**Maximum atomic spin moment, change in volume per atom and distance to the site's neighbours of point defects in crystals that contain oxygen**

Below are 12 point defects in crystals that contain oxygen. For each one, the table shows the maximum atomic spin moment, change in volume per atom and distance to the site's neighbours that come out of our PBEsol calculations in VASP.

| crystal | crystal structure | defect | max. spin moment of an atom (μB) | change in volume (%) | mean distance to neighbours (Å) |
|---|---|---|---|---|---|
| LaFeBi2O6 | R3 | Pb-doped, cell of 40 atoms | 3.933 | -0.513 | 2.5553 |
| GdGa3O6 | Cm | 16.7% N | 6.800 | 1.328 | 1.9114 |
| LiAlO2 | R-3m | 7.69% Cd, +1% biaxial strain in the (0001) plane | 0.129 | 0.952 | 2.1466 |
| HfTi2NbO8 | Cmm2 | P-doped, cell of 24 atoms | 0.001 | 0.858 | 2.4421 |
| In2Si2O7 | C2/m | 14.3% N | 0.496 | 1.820 | 1.6774 |
| Ba2HfO4 | I4/mmm | V-doped, cell of 35 atoms | 0.900 | -2.010 | 1.9631 |
| Mg2SiO4 | spinel | Al-doped, cell of 28 atoms | 0.120 | 1.986 | 1.7928 |
| YAlO3 | R32 | Hf-doped, cell of 40 atoms | 0.394 | -0.977 | 2.1302 |
| Mg4Zn3O7 | R-3m | 11.1% Au | 0.434 | 2.342 | 2.3397 |
| MgTiB2O6 | R-3 | Sb-doped, cell of 40 atoms | 0.300 | 1.503 | 1.9971 |
| VO2 | P4_2/mnm | 25% W | 1.417 | 5.221 | 1.9447 |
| ScAuO2 | R-3m | Sn-doped, cell of 28 atoms | 0.257 | 2.213 | 2.2029 |

In this table, change in volume per atom and distance to the site's neighbours don't track each other in any clear way. Pb-doped LaFeBi2O6 has the largest distance to the site's neighbours in the table, 2.5553 Å, and In2Si2O7 with 14.3% N has the smallest, 1.6774 Å.